Crystals that contain lead: densities of states near the Fermi level

For this table I ran SIESTA 5.4.2 with RPBE on 11 crystals that contain lead and took their densities of states near the Fermi level from the output. The atomic positions and cells were taken from a prior PBEsol relaxation. Unlike the other columns, the mean atomic mass needs no calculation. The formula determines it.

\begin{tabular}{lrrr}
\hline
crystal & structure & DOS within 0.2 eV of the Fermi level (states/eV per atom) & mean atomic mass (u) \\
\hline
RhPb2 & I4/mcm & 0.54 & 172.4 \\
CdSnPbTe3 & I4mm & 0.13 & 136.9 \\
ZnPbTe2 & R-3m & 0.14 & 131.9 \\
Nb3Pb & Pm-3n & 1.39 & 121.5 \\
CdSnPbSe3 & I4mm & 0.05 & 112.5 \\
Mg2ZnPb2 & P2/c & 0.41 & 105.7 \\
CdSnPbS3 & I4mm & 0.04 & 89.1 \\
RuSnPb2O6 & I4/m & 0.44 & 73.0 \\
NbSnPb2O6 & P4mm & 0.16 & 72.2 \\
VMnPb2O6 & Pmm2 & 0.20 & 61.6 \\
Si3Ge2PbC2 & Cm & 0.24 & 57.6 \\
\hline
\end{tabular}

There is no pattern I can make out linking density of states near the Fermi level to mean atomic mass for these crystals. The spread in density of states near the Fermi level is set by Nb3Pb, at 1.39 states/eV per atom, and CdSnPbS3, at 0.04 states/eV per atom.